Table lists 16 crystals that contain copper with Fermi velocity, elastic constant C11 and Young's modulus, calculated with PBEsol in the unnamed code.

| crystal | structure | mean Fermi velocity (×10⁵ m/s) | C11 (GPa) | Young's modulus (GPa) |
|---|---|---|---|---|
| InCuAg | half-Heusler | 11.79 | 108 | 41.9 |
| InCu2Sn | P-6m2 | 10.83 | 122 | 89.8 |
| InCuAg2 | P-6m2 | 10.54 | 134 | 75.4 |
| GaCuAg | P3m1 | 9.78 | 151 | 77.4 |
| Al2CuIr | Heusler | 8.13 | 204 | 139.7 |
| AlCu2Pt | P-3m1 | 6.05 | 271 | 183.8 |
| Al2CuRh | P3m1 | 5.60 | 205 | 136.0 |
| TaCuIr2 | P4/mmm | 5.58 | 417 | 341.2 |
| TiAlCu2 | P4/mmm | 4.62 | 184 | 170.6 |
| CuRu3 | P4/mmm | 3.96 | 489 | 359.1 |
| TiCuAgRu | P4mm | 3.79 | 226 | 167.7 |
| Ti2CuMo | Heusler | 3.67 | 240 | 177.5 |
| VCu3 | P4/mmm | 3.67 | 281 | 163.6 |
| TiAlCuRh | F-43m | 2.83 | 212 | 150.6 |
| Ti2CuRh | P4mm | 2.56 | 209 | 170.1 |
| CoCu3 | Cu3Au type | 1.97 | 215 | 162.7 |

CuRu3 has the highest Young's modulus in the table, 359.1 GPa. InCuAg has the lowest, 41.9 GPa. In most rows a higher elastic constant C11 goes with a higher Young's modulus.

Exception: TiAlCuRh has the higher elastic constant C11 (212 GPa vs 184 GPa for TiAlCu2), but its Young's modulus is lower (150.6 GPa vs 170.6 GPa). The 3 crystals that contain indium average 69.0 GPa in Young's modulus. The others average 184.6 GPa.